This table summarises the band gaps of 6 crystals of space group P-4m2. The values are not measured but were calculated with LDA in FLEUR MaX-R8.1. Relaxation of the crystal structures was carried out in advance with PBEsol. It should be kept in mind that the mean atomic mass is determined by the formula, not by the calculations.

```
crystal,band gap (eV),mean atomic mass (u)
In2SbAs,0.0,106.58
In2SbP,0.0,95.59
In2SbN,0.0,91.35
Ti2NiPtGe2,0.4,82.46
Zn3CdSe4,0.8,78.05
MgZnO2,1.9,30.42
```

A larger band gap is, for the most part, accompanied by a lower mean atomic mass.